The table lists mean nearest-neighbour distance and formation energy for 12 crystals of space group P2_1/c that contain oxygen, calculated with SevenNet-0 in SevenNet.

\begin{tabular}{lrr}
\hline
crystal & mean nearest-neighbour distance (Å) & formation energy (eV/atom) \\
\hline
ZrSnO4 & 2.10 & -2.4868 \\
Mg3As2O8 & 1.79 & -2.0604 \\
SrLa2SnO6 & 2.20 & -2.7353 \\
CaMgO4 & 1.74 & -1.7740 \\
TiGeO4 & 1.92 & -2.3196 \\
TaNO & 2.03 & -1.9692 \\
La2ScInO6 & 2.19 & -3.0654 \\
Li2SO4 & 1.62 & -1.9387 \\
TaNbO4 & 2.03 & -2.5553 \\
ZrO2 & 2.11 & -3.3763 \\
LiYO2 & 2.01 & -2.9438 \\
Sr2HfNbO6 & 2.17 & -3.0708 \\
\hline
\end{tabular}

No crystal in the table exceeds CaMgO4 in formation energy (−1.7740 eV/atom), and none falls below ZrO2 (−3.3763 eV/atom). Crystals with a larger mean nearest-neighbour distance tend to have a lower formation energy. An exception: ZrSnO4 has a larger mean nearest-neighbour distance than LiYO2 (2.10 Å against 2.01 Å), yet its formation energy is higher (−2.4868 eV/atom against −2.9438 eV/atom). Close in mean nearest-neighbour distance (2.03 Å, 2.01 Å), TaNO and LiYO2 are clearly apart in formation energy (−1.9692 eV/atom, −2.9438 eV/atom).